### Calculated density and mean nearest-neighbour distance of crystals that contain cobalt

I've put the density and mean nearest-neighbour distance of 17 crystals that contain cobalt into the table below. The figures come from MACE-MPA-0 calculations run in MACE 0.3.16. Unlike the other values, the mean atomic mass does not depend on the calculations, only on the formula.

```
crystal             density (g/cm³)  mean atomic mass (u)  mean nearest-neighbour distance (Å)
CoCl2 (I-42d)                  2.51                 43.28                                2.254
MgCo6P4 (P-6m2)                6.71                 45.62                                2.267
CoNi7Si4 (P-3m1)               7.39                 48.51                                2.331
Ga3Co (P4_2/mnm)               7.11                 67.03                                2.356
MnFeCo2 (Imm2)                 8.20                 57.16                                2.452
Al3FeCo2Ni2 (I4mm)             6.51                 46.51                                2.464
CoCu (P2/m)                    8.88                 61.24                                2.464
CoSe (NiAs type)               7.63                 68.95                                2.478
FeCo3 (C2/m)                   8.61                 58.16                                2.482
Al6CoNi5 (P2/m)                5.96                 42.86                                2.485
CrCo2Ge (Heusler)              8.43                 60.62                                2.494
CoCu3 (C2/c)                   8.84                 62.39                                2.494
InCo4Ni2Sb (R-3m)              9.53                 73.71                                2.514
Al5Co2PtRu2 (P4mm)             8.29                 65.00                                2.540
TaNbCo3Cu3 (P-6m2)            10.57                 80.16                                2.543
NbCo2 (CdI2 type)              8.52                 70.26                                2.544
Cs2CoNiCl6 (P-3m1)             3.48                 59.61                                2.674
```

If you compare two crystals, the one with the higher mean atomic mass usually has the higher density as well. Take Ga3Co and FeCo3, which do not fit: the mean atomic mass of Ga3Co is higher (67.03 u, against 58.16 u for FeCo3), whilst its density is lower (7.11 g/cm³, against 8.61 g/cm³). The heavier atoms in Ga3Co are outweighed by the room they take up. The volume per atom is 15.654 Å³, against 11.215 Å³ for FeCo3, which is why Ga3Co ends up the less dense.

The calculations don't establish that all of these crystals can be made. Some are purely hypothetical.